### Table of calculated density and volume per atom: crystals that contain zirconium

Using VASP with PBEsol, we calculated the density and volume per atom of 8 crystals that contain zirconium. The table summarizes the values. The mean atomic mass is taken from the formula of each crystal and was not calculated.

```
crystal  structure  density (g/cm³)  volume per atom (Å³)  mean atomic mass (u)
ZrB      rock salt              5.9                 14.37                    51
ZrTi7C8      Fm-3m              5.3                 10.28                    33
ZrOs     rock salt             12.1                 19.26                   141
ZrSnI6       Fm-3m              3.9                 52.20                   121
Zr3N        P6_322              6.7                 17.75                    72
ZrSe2    CdI2 type              5.6                 24.64                    83
ZrTi        P4/mmm              5.9                 19.46                    70
ZrPbI6       Fm-3m              4.1                 53.62                   132
```

The volume per atom and the mean atomic mass mostly move in the same direction. A crystal with a larger volume per atom usually also has a higher mean atomic mass. Compare ZrSnI6 and ZrOs: the volume per atom is larger for ZrSnI6 (52.20 Å³ as opposed to 19.26 Å³), yet the mean atomic mass of ZrSnI6 is lower, at 121 u against 141 u. ZrOs and ZrTi have nearly the same volume per atom (19.26 Å³ and 19.46 Å³), yet their values of mean atomic mass differ clearly: 141 u and 70 u.